## Worked example: density of states near the Fermi level and defect formation energy of point defects in crystals that contain thallium

We start from 6 point defects in crystals that contain thallium. For each of them the table gives the density of states near the Fermi level and defect formation energy, calculated at the r2SCAN level with GPAW.

```json
[
  {"crystal": "Tl5Te3", "crystal structure": "I4/mcm", "defect": "Tl-on-Te antisite (8-fold site), cell of 32 atoms", "DOS within 0.4 eV of the Fermi level (states/eV per atom)": 0.2, "defect formation energy (eV)": -0.335},
  {"crystal": "TlPd5As", "crystal structure": "P4/mmm", "defect": "Tl-on-Pd antisite (12-fold site), cell of 28 atoms", "DOS within 0.4 eV of the Fermi level (states/eV per atom)": 0.3, "defect formation energy (eV)": 1.748},
  {"crystal": "Li5Tl2", "crystal structure": "R-3m", "defect": "Li vacancy (site 1 of 3), cell of 27 atoms", "DOS within 0.4 eV of the Fermi level (states/eV per atom)": 0.3, "defect formation energy (eV)": 0.765},
  {"crystal": "Li3TlTe3", "crystal structure": "Pm-3m", "defect": "Tl vacancy, cell of 27 atoms", "DOS within 0.4 eV of the Fermi level (states/eV per atom)": 0.4, "defect formation energy (eV)": 1.602},
  {"crystal": "TlNi2Se2", "crystal structure": "I4/mmm", "defect": "Se-on-Tl antisite, cell of 25 atoms", "DOS within 0.4 eV of the Fermi level (states/eV per atom)": 0.9, "defect formation energy (eV)": 1.372},
  {"crystal": "TlNi2S2", "crystal structure": "I4/mmm", "defect": "Tl vacancy, cell of 24 atoms", "DOS within 0.4 eV of the Fermi level (states/eV per atom)": 0.9, "defect formation energy (eV)": 0.490}
]
```

Of the crystals in the table, the Tl-on-Pd antisite in TlPd5As has the highest defect formation energy, 1.748 eV, and the Tl-on-Te antisite in Tl5Te3 has the lowest, −0.335 eV. Knowing the density of states near the Fermi level of a crystal here tells us little about its defect formation energy.

These are neutral defects. The energies assume that atoms are exchanged with the pure elements.